Crystals of space group Fmm2 that contain silicon: density, lattice parameter b and lattice parameter a

For 13 crystals of space group Fmm2 that contain silicon, the table gives the density, lattice parameter b and lattice parameter a. These are calculated values, obtained with r2SCAN+SOC in the unnamed code. Keep in mind that the mean atomic mass is simply worked out from the formula and is not an output of the calculations.

| crystal | density (g/cm³) | b (Å) | a (Å) | mean atomic mass (u) |
|---|---|---|---|---|
| V3MoSi2 | 6.3 | 8.1678 | 4.86 | 51 |
| V3WSi2 | 8.1 | 8.1795 | 4.84 | 65 |
| Ti3MoSi2 | 5.4 | 8.4323 | 4.95 | 49 |
| Ta3WSi2 | 13.9 | 8.5977 | 5.03 | 130 |
| Ta3MoSi2 | 12.3 | 8.6046 | 5.04 | 116 |
| TiTa3Si2 | 11.3 | 8.7292 | 5.01 | 108 |
| Ta3NbSi2 | 11.9 | 8.7350 | 5.06 | 115 |
| ZrTa2MoSi2 | 10.2 | 8.8103 | 5.09 | 101 |
| Zr3WSi2 | 8.0 | 8.8641 | 5.21 | 86 |
| Zr3MoSi2 | 6.6 | 8.8669 | 5.24 | 71 |
| HfTa3Si2 | 13.0 | 8.8905 | 5.08 | 130 |
| ZrTa3Si2 | 11.4 | 8.9291 | 5.11 | 115 |
| ZrHfTa2Si2 | 11.1 | 9.1176 | 5.15 | 115 |

Looking down the table, you will see that a larger lattice parameter a mostly comes with a larger lattice parameter b, although not in every case. There are exceptions, HfTa3Si2 among them. Its lattice parameter b (8.8905 Å) is larger than that of Zr3WSi2 (8.8641 Å), while its lattice parameter a (5.08 Å) is smaller than that of Zr3WSi2 (5.21 Å). The same kind of exception appears for ZrTa3Si2 and Zr3MoSi2. The lattice parameter b of ZrTa3Si2 is larger (8.9291 Å against 8.8669 Å for Zr3MoSi2), and still its lattice parameter a is smaller, with 5.11 Å compared with 5.24 Å. The lattice parameter a spans a range from 4.84 Å for V3WSi2 up to 5.24 Å for Zr3MoSi2, which mark the smallest and largest values in the set. If you separate out the 5 crystals that contain zirconium, their mean lattice parameter a comes to 5.16 Å. The remaining crystals have a mean of 4.98 Å. The series TiTa3Si2 5.01 Å, ZrTa3Si2 5.11 Å, HfTa3Si2 5.08 Å replaces one element by the next one down its group each time. The lattice parameter a does not change in one direction throughout.